# Point defects in crystals that contain oxygen: calculated change in volume per atom, substitution energy and distance to the site's neighbours

The change in volume per atom, substitution energy and distance to the site's neighbours of 15 point defects in crystals that contain oxygen were obtained from PBEsol calculations performed with Quantum ESPRESSO and are collected in the table.

```
crystal       crystal structure                                                             defect  change in volume (%)  substitution energy (eV)  mean distance to neighbours (Å)
Na3AgO                    Pm-3m                                         Cu-doped, cell of 35 atoms                  -0.5                      0.82                           3.2358
Ca3PbO                    Pm-3m                                          P-doped, cell of 35 atoms                   5.0                      4.97                           2.6095
MgZn3O4                    P3m1                                         Cl-doped, cell of 32 atoms                   4.4                      2.53                           2.3607
MgO                   rock salt                                         Bi-doped, cell of 32 atoms                   8.2                      8.68                           2.3418
MgZnAl4O8                 F-43m                                         Pb-doped, cell of 28 atoms                   6.5                      7.83                           2.2519
MgZn2O3                    P3m1                                          F-doped, cell of 24 atoms                   2.6                      0.33                           2.1537
InGaZnO4                    R3m                                         Hg-doped, cell of 28 atoms                   3.4                      5.59                           2.1410
Ga3InO6                      R3                                         Mg-doped, cell of 40 atoms                   0.7                      0.25                           2.0934
Ba2LaTaCu2O8             P4/mmm                                         In-doped, cell of 28 atoms                   2.9                     -1.24                           2.0770
K2TaNbO6                 P4/mmm                                         Zr-doped, cell of 40 atoms                   1.8                      1.01                           2.0757
NbMnO4                     Cmmm                                         Ru-doped, cell of 36 atoms                  -5.2                      4.78                           2.0286
Sr2ZrTiO6                  I4/m                                         Nb-doped, cell of 40 atoms                  -0.7                      2.00                           1.9982
GaInCu2O4                 P-3m1                                         Ge-doped, cell of 32 atoms                  -1.5                      1.66                           1.9449
SrLaGaO4                   I4mm                                         Si-doped, cell of 35 atoms                  -2.0                     -0.90                           1.8245
CsAlO2                 I4_1/amd  Si-doped, −1% biaxial strain in the (001) plane, cell of 32 atoms                  -0.5                      2.77                           1.6449
```

The distance to the site's neighbours ranges from 1.6449 Å for Si-doped CsAlO2 to 3.2358 Å for Cu-doped Na3AgO. Crystals with a larger distance to the site's neighbours tend to have a larger change in volume per atom as well.

A departure from this tendency is seen for Cu-doped Na3AgO and Hg-doped InGaZnO4. Although the distance to the site's neighbours of Cu-doped Na3AgO (3.2358 Å) is larger than that of Hg-doped InGaZnO4 (2.1410 Å), its change in volume per atom is smaller, at -0.5 % against 3.4 %. A further exception is observed for Ru-doped NbMnO4 and Si-doped CsAlO2: the distance to the site's neighbours of Ru-doped NbMnO4 is larger (2.0286 Å against 1.6449 Å), but its change in volume per atom is smaller than that of Si-doped CsAlO2 (-5.2 % against -0.5 %). The energies given are for neutral defects, with atoms taken from or given to the pure elements.